## Crystals of space group Amm2 compared by mean nearest-neighbour distance and density

The table lists the mean nearest-neighbour distance and density of 15 crystals of space group Amm2, calculated with LDA in CP2K 2026.2. Mean atomic mass follows from the formula alone and is not a result of the calculations.

| crystal | mean atomic mass (u) | mean nearest-neighbour distance (Å) | density (g/cm³) |
|---|---|---|---|
| Si5C7 | 19 | 1.65 | 2.44 |
| AlB5P6 | 22 | 1.87 | 2.24 |
| InB5P3N3 | 25 | 1.63 | 3.25 |
| GaB5As2N4 | 27 | 1.56 | 3.71 |
| Ti2VSi3 | 38 | 2.56 | 4.79 |
| MgZn2CdO4 | 41 | 1.97 | 5.24 |
| ZnCdSn4O10 | 51 | 2.01 | 6.37 |
| AlGaIn2AsN3 | 55 | 2.05 | 5.93 |
| MgSn3O4 | 56 | 2.09 | 5.52 |
| Si3Ge5 | 56 | 2.37 | 4.20 |
| GaIn3P4 | 67 | 2.44 | 4.74 |
| Al5In3As8 | 67 | 2.47 | 4.64 |
| AlCuTe2 | 86 | 2.66 | 5.93 |
| Ga2In2Sb3P | 96 | 2.56 | 5.58 |
| In2IBr | 109 | 3.06 | 5.76 |

In2IBr has the largest mean nearest-neighbour distance in the table (3.06 Å), and GaB5As2N4 has the smallest mean nearest-neighbour distance (1.56 Å). Most crystals with a larger mean nearest-neighbour distance also have a higher mean atomic mass, with some exceptions. The trend does not always hold. Ti2VSi3 has a larger mean nearest-neighbour distance than MgSn3O4 (2.56 Å against 2.09 Å), yet its mean atomic mass is lower: 38 u compared with 56 u.